## Computed band gaps across crystals that contain sulfur

The table lists the band gaps of 17 crystals that contain sulfur, calculated with PBE+D3(BJ) in Quantum ESPRESSO. Prior to these calculations, the structures were relaxed with PBEsol. The mean atomic mass is derived from the formula of each crystal and is not a calculated quantity.

| crystal | structure | band gap (eV) | mean atomic mass (u) |
|---|---|---|---|
| InAuS2 | P3m1 | 0.000 | 94 |
| Cu6TeSe3S2 | P3m1 | 0.000 | 67 |
| In3Ag5S4 | Cm | 0.000 | 84 |
| Cd4Hg2Se3S3 | P3m1 | 0.000 | 99 |
| AlGaIn2S6 | P-6m2 | 0.412 | 52 |
| AgBiS2 | R-3m | 0.428 | 95 |
| CuSbS2 | Pnma | 0.642 | 62 |
| Cd5Se2S3 | R3m | 0.715 | 82 |
| CuAg3S2 | Ibam | 0.770 | 75 |
| Zn2Cd4Se3S3 | P3m1 | 0.782 | 76 |
| NaS | P-62m | 0.854 | 28 |
| Mg2Cd4Se3S3 | P3m1 | 1.214 | 69 |
| Mg8Cd2TeSeS8 | Pm | 1.341 | 44 |
| Na3AsS4 | P-42_1c | 1.466 | 34 |
| SiS2 | P3_221 | 2.294 | 31 |
| Na3SbS3 | R3c | 2.483 | 41 |
| Mg2SeS | R3m | 2.744 | 40 |

As a rule, though with exceptions, the crystals with a larger band gap have a lower mean atomic mass. The tendency does not hold for Zn2Cd4Se3S3 and AlGaIn2S6. Although Zn2Cd4Se3S3 has the larger band gap, 0.782 eV compared with 0.412 eV, its mean atomic mass of 76 u is higher than the 52 u of AlGaIn2S6.

Cd5Se2S3 and Cu6TeSe3S2 form a further exception: Cd5Se2S3 has the larger band gap (0.715 eV against 0.000 eV), yet its mean atomic mass is higher than that of Cu6TeSe3S2 (82 u against 67 u). The mean band gap is 1.766 eV among the 3 crystals that contain magnesium and 0.775 eV among the others.